The maximum zone-centre phonon frequency without LO shift, minimum optical phonon frequency and mean nearest-neighbour distance of crystals of space group Cm

For this report I calculated the maximum zone-centre phonon frequency without LO shift, minimum optical phonon frequency and mean nearest-neighbour distance of 8 crystals of space group Cm with PBEsol, using VASP 6.6.1, and the results are collected in the table. The column with the mean atomic mass only depends on the formula, so it is not a calculated result.

```json
[
  {"crystal": "KPH2SO3", "mean atomic mass (u)": 19.0, "max. phonon at Γ, no LO shift (cm⁻¹)": 2271.31, "min. optical phonon at Γ (cm⁻¹)": 82.94, "mean nearest-neighbour distance (Å)": 1.503},
  {"crystal": "Cs2BrClO6", "mean atomic mass (u)": 47.7, "max. phonon at Γ, no LO shift (cm⁻¹)": 914.37, "min. optical phonon at Γ (cm⁻¹)": 44.10, "mean nearest-neighbour distance (Å)": 1.908},
  {"crystal": "Al2GaSb2N", "mean atomic mass (u)": 63.5, "max. phonon at Γ, no LO shift (cm⁻¹)": 633.90, "min. optical phonon at Γ (cm⁻¹)": 49.05, "mean nearest-neighbour distance (Å)": 2.175},
  {"crystal": "Al4As2PN", "mean atomic mass (u)": 37.8, "max. phonon at Γ, no LO shift (cm⁻¹)": 593.79, "min. optical phonon at Γ (cm⁻¹)": 72.21, "mean nearest-neighbour distance (Å)": 2.166},
  {"crystal": "Ga4InAs2P3", "mean atomic mass (u)": 63.6, "max. phonon at Γ, no LO shift (cm⁻¹)": 365.46, "min. optical phonon at Γ (cm⁻¹)": 54.33, "mean nearest-neighbour distance (Å)": 2.393},
  {"crystal": "Mg2Zn2Te3S", "mean atomic mass (u)": 74.3, "max. phonon at Γ, no LO shift (cm⁻¹)": 341.67, "min. optical phonon at Γ (cm⁻¹)": 39.01, "mean nearest-neighbour distance (Å)": 2.529},
  {"crystal": "Mg4TeSe3", "mean atomic mass (u)": 57.7, "max. phonon at Γ, no LO shift (cm⁻¹)": 300.55, "min. optical phonon at Γ (cm⁻¹)": 44.65, "mean nearest-neighbour distance (Å)": 2.597},
  {"crystal": "TaNbBi2", "mean atomic mass (u)": 173.0, "max. phonon at Γ, no LO shift (cm⁻¹)": 216.22, "min. optical phonon at Γ (cm⁻¹)": 57.14, "mean nearest-neighbour distance (Å)": 2.850}
]
```

The mean nearest-neighbour distance ranges from 1.503 Å for KPH2SO3 to 2.850 Å for TaNbBi2. The maximum zone-centre phonon frequency without LO shift and the mean nearest-neighbour distance mostly move in opposite directions: when the maximum zone-centre phonon frequency without LO shift is higher, the mean nearest-neighbour distance is usually smaller. I noticed at least one case that does not fit. With 633.90 cm⁻¹, the maximum zone-centre phonon frequency without LO shift of Al2GaSb2N is higher than the 593.79 cm⁻¹ of Al4As2PN, but the mean nearest-neighbour distance of Al2GaSb2N is larger, at 2.175 Å against 2.166 Å.